The table below lists the defect formation energy, maximum shift of a host atom and outward shift of the neighbours of 7 point defects in crystals that contain nitrogen. All values were calculated with PET-MAD-S 1.6 in UPET.

| crystal | crystal structure | defect | defect formation energy (eV) | max. shift of a host atom (Å) | mean outward shift of neighbours (Å) |
|---|---|---|---|---|---|
| Ga4P3N | P-43m | P-on-Ga antisite, cell of 32 atoms | 1.6 | 0.5 | 0.5 |
| AlGaAsN | P3m1 | Ga vacancy, cell of 35 atoms | 1.8 | 0.5 | 0.5 |
| GaInAsN | P3m1 | In-on-Ga antisite (next to 1 N), cell of 32 atoms | 1.1 | 0.2 | 0.2 |
| ZrHfTiN3 | Imm2 | Ti vacancy, cell of 29 atoms | 2.1 | 0.1 | 0.1 |
| Zr3HfCN3 | Pmmm | Hf vacancy, cell of 31 atoms | 3.1 | 0.1 | 0.1 |
| Sc2AlN3 | C2/m | N vacancy (site 2 of 4), cell of 23 atoms | 3.8 | 0.0 | 0.0 |
| TaNb2N3 | P-6m2 | N vacancy (next to 3 Nb and 3 Ta), cell of 23 atoms | 3.6 | 0.0 | 0.0 |

The highest defect formation energy in the table was found for the N vacancy in Sc2AlN3, at 3.8 eV, while the lowest defect formation energy was that of the In-on-Ga antisite in GaInAsN, at 1.1 eV. When the crystals were compared, those with a higher defect formation energy mostly had a smaller maximum shift of a host atom. The trend was broken by the Ga vacancy in AlGaAsN and the In-on-Ga antisite in GaInAsN: although the defect formation energy of the Ga vacancy in AlGaAsN (1.8 eV) was higher than that of the In-on-Ga antisite in GaInAsN (1.1 eV), its maximum shift of a host atom (0.5 Å) was larger than that of the In-on-Ga antisite in GaInAsN (0.2 Å). For the 3 crystals that contain gallium, the mean defect formation energy came to 1.5 eV, compared with 3.1 eV for all the others. Each defect was neutral, and its energy was calculated for atoms exchanged with the pure elements.